For 9 films with (110) faces I give here the minimum direct gap, ionisation energy and electron affinity. The values come from my own calculations with LDA, run in SIESTA. Before these calculations I relaxed the crystal structures with a different method, PBEsol.

```
crystal       crystal structure                    film  minimum direct gap (eV)  ionisation energy (eV)  electron affinity (eV)
MgF2(110)                     –  10 Å, F at the surface                     5.68                   8.966                     3.3
HfTiO4(110)            I4_1/amd                   9.5 Å                     3.10                   7.646                     4.5
Y2Si2O7(110)               C2/m                  10.7 Å                     4.29                   6.521                     2.2
In2AsP(110)               I-42d                   4.2 Å                     1.93                   5.321                     3.7
AgI(110)              rock salt                   8.5 Å                     1.06                   5.184                     4.1
AlN(110)              rock salt                   5.7 Å                     0.87                   4.862                     4.0
GaAlN2(110)              P4/mmm                  18.6 Å                     1.20                   4.671                     4.1
InSb(110)           zinc blende                   9.2 Å                     0.82                   4.665                     3.9
RbAuO(110)               I4/mmm                  14.0 Å                     1.57                   3.400                     1.9
```

The largest minimum direct gap in the table belongs to MgF2(110) (5.68 eV), the smallest to InSb(110) (0.82 eV). I see a general tendency for the minimum direct gap to be larger in crystals whose ionisation energy is higher. The minimum direct gap of AlN(110) is smaller than that of RbAuO(110) (0.87 eV against 1.57 eV), even though AlN(110) has the higher ionisation energy (4.862 eV against 3.400 eV).